## Density and mean nearest-neighbour distance for a set of crystals that contain selenium

This table holds calculated density and mean nearest-neighbour distance for 10 crystals that contain selenium. The method is CHGNet 0.3.0, the program the chgnet package.

| crystal | density (g/cm³) | mean nearest-neighbour distance (Å) |
|---|---|---|
| CdCu2SnSe4 (I-42m) | 5.509 | 2.498 |
| CuRh2Se4 (spinel) | 6.912 | 2.449 |
| Cd2Hg2SeS3 (P3m1) | 6.050 | 2.590 |
| ZnCd3Se4 (P-43m) | 5.292 | 2.569 |
| Ge2SnTeSe2 (P3m1) | 5.759 | 2.832 |
| LiGaSeS (I2_12_12_1) | 3.490 | 2.386 |
| ZnSe (P6_3mc) | 5.059 | 2.484 |
| MgCdSeS (P3m1) | 3.865 | 2.544 |
| GeSnSe2 (Cm) | 5.522 | 2.667 |
| PdSe (P4_2/m) | 7.457 | 2.481 |

At 2.832 Å, the mean nearest-neighbour distance of Ge2SnTeSe2 is the largest in the table. At 2.386 Å, that of LiGaSeS is the smallest. Sorting by mean nearest-neighbour distance leaves the density without any clear pattern. Similar mean nearest-neighbour distance does not mean similar density: ZnSe and PdSe have 2.484 Å and 2.481 Å, but 5.059 g/cm³ and 7.457 g/cm³.